**Table of energy above the bulk and mean nearest-neighbour distance for single layers**

The table lists energy above the bulk and mean nearest-neighbour distance for 19 single layers, calculated with LDA in SIESTA.

```
crystal,energy above the bulk (J/m²),mean nearest-neighbour distance (Å)
Hf2BrN2Cl,0.21,2.31
In2BrClO2,0.24,2.29
Sc2Te3,0.27,2.83
TiBrO,0.29,2.15
PtSnS4,0.32,2.41
Bi2Se3,0.33,2.90
GaSbTeSe2,0.35,2.76
Ge2Bi2Se5,0.35,2.82
ZrTiTe2Se2,0.35,2.63
Sb4Te5Se,0.35,2.99
VTe2,0.38,2.68
TiS2,0.40,2.39
CuSn3O4,0.42,2.05
GeAs,0.42,2.45
TaSe2,0.53,2.58
Sn2SeS,0.56,2.65
Pt3Te2Se4,0.62,2.57
Bi2S2O,0.62,2.51
Ni2TeSe,0.84,2.39
```

No clear relation between energy above the bulk and mean nearest-neighbour distance is seen in this table. Mean nearest-neighbour distance ranges from 2.05 Å for CuSn3O4 to 2.99 Å for Sb4Te5Se.